Values of transverse speed of sound, shear modulus and density for 7 crystals of space group F-43m are given below. They were computed with UPET 0.3.1 using PET-MAD-S 1.6.

| crystal | transverse speed of sound (km/s) | shear modulus (GPa) | density (g/cm³) |
|---|---|---|---|
| ScTiIr4 | 2.52 | 93.46 | 14.7 |
| TiCu4Pt | 2.59 | 72.83 | 10.9 |
| Ta4InTe4Se4 | 1.33 | 14.18 | 8.0 |
| Ta4AlTe4Se4 | 1.47 | 16.97 | 7.8 |
| TlAgGeF6 | 1.38 | 10.43 | 5.5 |
| InBH4S | 0.70 | 1.88 | 3.9 |
| KNaNiF6 | 1.95 | 12.32 | 3.3 |

Of all entries, ScTiIr4 has the highest density, at 14.7 g/cm³, and KNaNiF6 the lowest, at 3.3 g/cm³. A higher shear modulus mostly goes with a higher density. Ta4AlTe4Se4 departs from the tendency relative to Ta4InTe4Se4: shear modulus 16.97 GPa against 14.18 GPa, density 7.8 g/cm³ against 8.0 g/cm³. Its density is thus lower although its shear modulus is higher.